# Calculated Young's modulus, volume per atom, transverse speed of sound and elastic constant C11 of crystals of space group I-4m2

The table below lists the calculated Young's modulus, volume per atom, transverse speed of sound and elastic constant C11 of 11 crystals of space group I-4m2, obtained with PET-OMAD-S in UPET 0.3.1.

```
crystal,Young's modulus (GPa),volume per atom (Å³),transverse speed of sound (km/s),C11 (GPa)
SiGe9,102.6,22.46,2.85,128.1
SiGe4Sn,82.0,24.04,2.53,109.5
TiTaNb2C4,390.6,10.73,4.16,578.5
GaIn4As5,66.1,27.13,2.15,93.1
HfMoN,254.7,13.16,2.84,397.6
BaMgGa3,66.5,23.06,2.24,67.0
Mg5Se2S3,40.9,23.92,2.40,77.0
ZrGeO4,149.0,12.41,3.28,299.6
Cd5Se4S,41.0,27.43,1.65,78.0
Cd3TeS2,39.9,27.64,1.66,80.9
MoGeO4,120.9,11.76,2.84,233.5
```

Next, set volume per atom against transverse speed of sound. On the whole, the crystals with a larger volume per atom are those with a lower transverse speed of sound. Compare SiGe4Sn with BaMgGa3. With 24.04 Å³ against 23.06 Å³, SiGe4Sn has the larger volume per atom, and still its transverse speed of sound is higher: 2.53 km/s against 2.24 km/s. The transverse speed of sound ranges from 1.65 km/s for Cd5Se4S up to 4.16 km/s for TiTaNb2C4. The 3 crystals that contain sulfur have a mean transverse speed of sound of 1.90 km/s. The others average 2.86 km/s.